## Volume per atom, Young's modulus and elastic constant C44 of crystals of three elements

Here we look at 12 crystals of three elements. Their volume per atom, Young's modulus and elastic constant C44 were calculated with PBEsol, using the unnamed plane-wave code, and are given in the table.

```
crystal   structure  volume per atom (Å³)  Young's modulus (GPa)  C44 (GPa)
Hg5Te4Se        R3m                  33.3                  37.46      12.07
GaIn2Sb3      I-4m2                  32.5                  58.74      29.56
LiInTe2       I-42d                  32.4                  27.34      14.82
Ca3GeP        Pm-3m                  30.1                  57.63      15.91
Y3Mg2Sn       P-3m1                  25.8                  72.36      25.32
CaLiGa        P-6m2                  22.5                  34.94       9.87
InPd2Sb       P-6m2                  19.8                  82.58      63.29
PdSiGe        I-4m2                  16.8                  30.21       5.45
Ti3TaGe2       I4mm                  15.8                 170.59      73.83
AgIr2W       P4/mmm                  15.1                 287.14     119.13
Sc2PC2       I4/mmm                  12.4                 270.04     103.86
TiMoN         I-4m2                  11.7                 310.98     105.92
```

Of all the crystals in the table, Hg5Te4Se has the largest volume per atom (33.3 Å³) and TiMoN the smallest (11.7 Å³). Most of the time, the crystals whose Young's modulus is higher are the ones whose volume per atom is smaller. GaIn2Sb3 and PdSiGe depart from this pattern. The Young's modulus is higher for GaIn2Sb3 (58.74 GPa) than for PdSiGe (30.21 GPa), yet the volume per atom of GaIn2Sb3, at 32.5 Å³, is larger than the 16.8 Å³ found for PdSiGe. The same thing happens with Hg5Te4Se and LiInTe2. Even though Hg5Te4Se has the higher Young's modulus, at 37.46 GPa versus 27.34 GPa, its volume per atom is larger: 33.3 Å³ for Hg5Te4Se and 32.4 Å³ for LiInTe2.